**Calculated formation energy and maximum atomic spin moment for crystals that contain manganese**

For 16 crystals that contain manganese, we calculated the formation energy and maximum atomic spin moment with PBE in VASP, and the results are listed in the table.

| crystal | structure | formation energy (eV/atom) | max. spin moment of an atom (μB) |
|---|---|---|---|
| Mn3FeSi4 | R3 | -0.481 | 0.90 |
| V2MnC2 | Pbam | -0.194 | 1.25 |
| Nb3Mn2CoSi3 | Amm2 | -0.591 | 1.43 |
| NbMnCo | Amm2 | -0.170 | 1.70 |
| LaMn6Ge4P2 | Cmcm | -0.254 | 2.16 |
| Mn4ZnAl11 | P4mm | -0.165 | 2.19 |
| Sr2Mn6Si5 | I4/mmm | -0.248 | 2.32 |
| Mn21B6As2 | Fm-3m | -0.176 | 2.40 |
| MnFe2Ge | Heusler | -0.119 | 2.62 |
| V3MnFe4Co4Si4 | P-43m | -0.468 | 2.93 |
| Mn10Ga3As3 | P-62m | -0.066 | 3.23 |
| Mn3Ru2ReSi3 | Amm2 | -0.329 | 3.25 |
| MnFe2Pt | Pmm2 | -0.054 | 3.38 |
| MnFeTe2 | P-3m1 | -0.032 | 3.64 |
| MnCd2Rh | Heusler | 0.057 | 3.73 |
| MnCdNiAg | P4mm | 0.215 | 3.84 |

On the whole, maximum atomic spin moment and formation energy move in the same direction here. Crystals with a larger maximum atomic spin moment mostly show a higher formation energy. V3MnFe4Co4Si4 and NbMnCo run against this: V3MnFe4Co4Si4 has the larger maximum atomic spin moment (2.93 μB against 1.70 μB), yet its formation energy is lower (-0.468 eV/atom against -0.170 eV/atom). Averaged over the 5 crystals that contain silicon, the formation energy is -0.423 eV/atom, compared with -0.087 eV/atom for the remaining ones.